**Results for crystals of space group P3m1: shear modulus and elastic constant C44**

This table covers 9 crystals of space group P3m1. Their shear modulus and elastic constant C44 come from SevenNet-0 calculations run in SevenNet.

```
crystal    shear modulus (GPa)  C44 (GPa)
TaSi2C3                  80.69       57.8
TaNbN                    78.75       68.0
TiNbC                    67.02       41.8
AlGa2SbP2                24.17       20.5
Mg3Se2S                  17.30       14.2
Cd3TeSeS                 11.68       10.2
Cd6TeSe5                 11.44       10.4
MgHgTeSe                  9.84       10.6
EuSnAsN                   5.09        4.7
```

- The shear modulus and the elastic constant C44 mostly rise together across the table.
- Cd3TeSeS and MgHgTeSe run against this tendency: Cd3TeSeS has the higher shear modulus (11.68 GPa against 9.84 GPa), yet its elastic constant C44 is lower, 10.2 GPa against 10.6 GPa.
- At 80.69 GPa, the shear modulus of TaSi2C3 is the highest in the set, and at 5.09 GPa, that of EuSnAsN is the lowest.
- Of the crystals listed, 4 contain selenium. Their mean shear modulus is 12.56 GPa, while that of the others is 51.14 GPa.

Calculations of this kind do not show whether all of these crystals can be made. Some exist only on paper.